## Calculated surface energy and mean nearest-neighbour distance of films with (11-20) faces that contain sulfur

The table below lists the surface energy and mean nearest-neighbour distance of 10 films with (11-20) faces that contain sulfur, calculated with Stillinger-Weber in LAMMPS 22 Jul 2025.

| crystal | crystal structure | film | surface energy (J/m²) | mean nearest-neighbour distance (Å) |
|---|---|---|---|---|
| ZnS(11-20) | R3m | 9.6 Å | 1.19 | 2.339 |
| Zn2SeS(11-20) | P3m1 | 9.7 Å | 1.04 | 2.383 |
| Zn2Cd2HgS5(11-20) | R3m | 8.1 Å | 0.92 | 2.427 |
| ZnHgSeS(11-20) | P3m1 | 8.3 Å | 0.79 | 2.429 |
| ZnCdHgS3(11-20) | P3m1 | 8.0 Å | 0.88 | 2.433 |
| CdS(11-20) | wurtzite | 12.4 Å | 0.92 | 2.526 |
| Cd4HgS5(11-20) | R3m | 8.4 Å | 0.87 | 2.528 |
| CdHgS2(11-20) | R3m | 8.4 Å | 0.79 | 2.529 |
| CdHg2S3(11-20) | P3m1 | 8.3 Å | 0.75 | 2.531 |
| Cd5SeS4(11-20) | R3m | 8.3 Å | 0.88 | 2.534 |

As a rule, though not in every case, the mean nearest-neighbour distance is smaller where the surface energy is higher. For Cd5SeS4(11-20) and ZnHgSeS(11-20) the pattern is reversed: Cd5SeS4(11-20) has the higher surface energy (0.88 J/m² vs 0.79 J/m²) but the larger mean nearest-neighbour distance (2.534 Å vs 2.429 Å).